Here are 11 films that contain oxygen with their band gap and mean nearest-neighbour distance. The values come from RPBE calculations run in SIESTA.

\begin{tabular}{lrrrr}
\hline
crystal & crystal structure & film & band gap (eV) & mean nearest-neighbour distance (Å) \\
\hline
PtOsO4(010) & Cmmm & 6.4 Å & 0.00 & 1.999 \\
SiO2(100) & rutile & 10.5 Å & 4.37 & 1.762 \\
Zr3Hf3S4O8(001) & – & 8 Å, S at the surface & 2.09 & 2.174 \\
SnO2(001) & – & 8 Å, Sn at the surface & 0.37 & 2.041 \\
VMnO4(100) & Cmmm & 9.4 Å & 0.00 & 1.862 \\
HfWO4(010) & Cmmm & 10.5 Å & 0.00 & 2.011 \\
CuO(101) & P4\_2/mmc & 10.3 Å & 0.00 & 1.928 \\
GeO2(0001) & P3\_221 & 9.6 Å & 3.25 & 1.790 \\
VO2(001) & P4\_2/mnm & 4.3 Å & 0.00 & 1.819 \\
TiO2(110) & rutile & 6.6 Å & 2.28 & 1.870 \\
Hf2Sn3O10(001) & – & 8 Å, Hf at the surface & 1.21 & 2.013 \\
\hline
\end{tabular}

I don't see any clear relation between the band gap and the mean nearest-neighbour distance in this table. Zr3Hf3S4O8(001) has the largest mean nearest-neighbour distance in the table (2.174 Å), and SiO2(100) has the smallest mean nearest-neighbour distance (1.762 Å).